Results for crystals that contain selenium: density and formation energy

Calculations with MACE-MPA-0 in MACE 0.3.16 yield the density and formation energy of the 10 crystals that contain selenium in the table.

```json
[
  {"crystal": "MgZn4SeS4", "structure": "R3m", "density (g/cm³)": 3.8, "formation energy (eV/atom)": -0.90},
  {"crystal": "Li5TaSe5", "structure": "C2/m", "density (g/cm³)": 4.3, "formation energy (eV/atom)": -1.01},
  {"crystal": "LiNbSe3", "structure": "R3c", "density (g/cm³)": 4.9, "formation energy (eV/atom)": -0.74},
  {"crystal": "Sb4Te5Se", "structure": "Cm", "density (g/cm³)": 6.0, "formation energy (eV/atom)": -0.18},
  {"crystal": "GeBiSbSe4", "structure": "I-4m2", "density (g/cm³)": 6.3, "formation energy (eV/atom)": -0.20},
  {"crystal": "Zr2HfSe6", "structure": "P-3m1", "density (g/cm³)": 6.5, "formation energy (eV/atom)": -1.03},
  {"crystal": "ZrHf3Se8", "structure": "Immm", "density (g/cm³)": 6.5, "formation energy (eV/atom)": -1.18},
  {"crystal": "ZrHf2NbSe8", "structure": "P-4m2", "density (g/cm³)": 6.9, "formation energy (eV/atom)": -0.86},
  {"crystal": "GePb2Se3", "structure": "P3m1", "density (g/cm³)": 7.3, "formation energy (eV/atom)": -0.43},
  {"crystal": "Pb7Se5S2", "structure": "R-3m", "density (g/cm³)": 7.7, "formation energy (eV/atom)": -0.57}
]
```

Of the crystals listed, Pb7Se5S2 has the highest density, at 7.7 g/cm³, and MgZn4SeS4 the lowest density, at 3.8 g/cm³. In this table, the formation energy and the density show no clear connection. Nearly equal in formation energy (−1.01 eV/atom and −1.03 eV/atom), Li5TaSe5 and Zr2HfSe6 differ clearly in density (4.3 g/cm³ and 6.5 g/cm³).

Calculations of this kind do not show whether all of these crystals can be made, and some exist only on paper.